Mean nearest-neighbour distance and minimum direct gap for a set of crystals that contain cadmium

Listed here are the mean nearest-neighbour distance and minimum direct gap of 7 crystals that contain cadmium, as obtained from LDA calculations run in CP2K 2026.2.

| crystal | mean nearest-neighbour distance (Å) | minimum direct gap (eV) |
|---|---|---|
| MgCdC2O6 (R-3) | 1.464 | 4.6 |
| CaCdC2O6 (R-3) | 1.489 | 4.4 |
| Ti2CdSnO6 (R3) | 1.950 | 1.8 |
| Cd2Sn3O8 (C2/m) | 2.065 | 1.2 |
| ZnCd2F6 (Immm) | 2.186 | 3.1 |
| Zn2Cd4Se3S3 (P3m1) | 2.464 | 0.6 |
| CdTe (zinc blende) | 2.793 | 0.7 |

Of the crystals in the table, CdTe has the largest mean nearest-neighbour distance (2.793 Å) and MgCdC2O6 the smallest (1.464 Å). If one sorts the crystals by mean nearest-neighbour distance, the minimum direct gap mostly moves the other way: a larger mean nearest-neighbour distance tends to come with a smaller minimum direct gap. The tendency does not hold for ZnCd2F6 and Ti2CdSnO6. With 2.186 Å against 1.950 Å, ZnCd2F6 has the larger mean nearest-neighbour distance, but with 3.1 eV against 1.8 eV, its minimum direct gap is larger.